Data for films with (100) faces: density of states near the Fermi level and work function

For 6 films with (100) faces, the density of states near the Fermi level and work function were calculated with PBE, using VASP 6.6.1. The values are given in the table below.

```
crystal,crystal structure,film,DOS within 0.2 eV of the Fermi level (states/eV per atom),work function (eV)
NbV(100),Cmmm,4.8 Å,1.053,3.603
Ta7Mo2B6(100),–,"9 Å, Mo at the surface",0.594,4.387
ZrHfN(100),Pmn2_1,8.2 Å,0.810,3.184
TiNbO4(100),–,"10 Å, O at the surface",0.450,4.744
VWN2(100),Imm2,5.7 Å,0.705,4.438
TiMoC(100),I-4m2,6.4 Å,0.800,3.954
```

- In this set, the density of states near the Fermi level is highest for NbV(100) and lowest for TiNbO4(100), with values of 1.053 states/eV per atom and 0.450 states/eV per atom.
- For most entries, a larger work function is accompanied by a lower density of states near the Fermi level.
- An exception is found in NbV(100) and ZrHfN(100): NbV(100) has the larger work function of the two (3.603 eV against 3.184 eV), yet its density of states near the Fermi level is higher than that of ZrHfN(100) (1.053 states/eV per atom against 0.810 states/eV per atom).